## Table of mean nearest-neighbour distance and surface energy for films that contain germanium

The following table gives calculated values for 10 films that contain germanium: the mean nearest-neighbour distance and surface energy, obtained with PBE in GPAW.

```
crystal            crystal structure    film  mean nearest-neighbour distance (Å)  surface energy (J/m²)
Li2CdSiGe2(11-20)                R3m   8.7 Å                                 2.56                    0.4
SiGePbC(11-20)                   R3m   3.9 Å                                 2.05                    0.7
TiVSi3Ge(100)                     C2   4.2 Å                                 2.52                    1.5
Ru2SiGe(100)                    P2_1  14.4 Å                                 2.44                    1.7
NiGe(010)                       Pnma   5.2 Å                                 2.33                    1.4
Pt2SiGe(010)                  P2_1/m   7.3 Å                                 2.42                    1.2
MnGeSn(100)                   P4/nmm  10.8 Å                                 2.58                    0.6
WSiGe(110)                      I4mm   4.6 Å                                 2.54                    1.9
TiGe2(100)                      Fddd   5.1 Å                                 2.45                    0.9
Si6GeC(010)                       Cm   7.4 Å                                 2.12                    1.2
```

- With 2.58 Å, the mean nearest-neighbour distance of MnGeSn(100) is the largest in the table. The mean nearest-neighbour distance of SiGePbC(11-20), 2.05 Å, is the smallest.
- The surface energy does not rise or fall with the mean nearest-neighbour distance in any consistent manner here.
- Compare Li2CdSiGe2(11-20) and WSiGe(110). With a mean nearest-neighbour distance of 2.56 Å and 2.54 Å, they are almost alike in this respect, yet the surface energy is 0.4 J/m² for Li2CdSiGe2(11-20) and 1.9 J/m² for WSiGe(110).